# Films with (010) faces, electron affinity, band gap and ionisation energy

10 films with (010) faces, electron affinity, band gap and ionisation energy. All values calculated with LDA in CP2K. The crystal structures were relaxed beforehand with PBEsol.

| crystal | crystal structure | film | electron affinity (eV) | band gap (eV) | ionisation energy (eV) |
|---|---|---|---|---|---|
| CsHClF(010) | Ima2 | 3.4 Å | 1.7 | 4.8 | 6.5 |
| La2MgTiO6(010) | P2_1/c | 11.1 Å | 3.2 | 2.9 | 6.1 |
| Si2Ge3Sn(010) | Imm2 | 6.1 Å, H-capped | 3.2 | 0.9 | 4.1 |
| AlBN2(010) | Pmc2_1 | 5.0 Å | 3.4 | 2.0 | 5.4 |
| GaAl3N4(010) | Cm | 6.3 Å | 3.6 | 2.6 | 6.1 |
| Zn4SeS3(010) | Cm | 5.8 Å | 3.6 | 2.6 | 6.2 |
| AlGaInAs3(010) | Imm2 | 8.2 Å | 4.1 | 1.0 | 5.1 |
| CsI3(010) | Pnma | 10.2 Å | 4.1 | 1.7 | 5.8 |
| GaHO2(010) | Pnma | 6.0 Å | 4.9 | 2.9 | 7.8 |
| Al2In2As3P(010) | Cm | 6.2 Å | 4.9 | 0.4 | 5.3 |

The highest ionisation energy belongs to GaHO2(010), at 7.8 eV. The lowest belongs to Si2Ge3Sn(010), at 4.1 eV. In most cases, the larger the band gap, the higher the ionisation energy. One exception: La2MgTiO6(010), with band gap 2.9 eV, has an ionisation energy of 6.1 eV, while Zn4SeS3(010), with band gap 2.6 eV, has 6.2 eV. So La2MgTiO6(010) has the larger band gap but its ionisation energy is lower.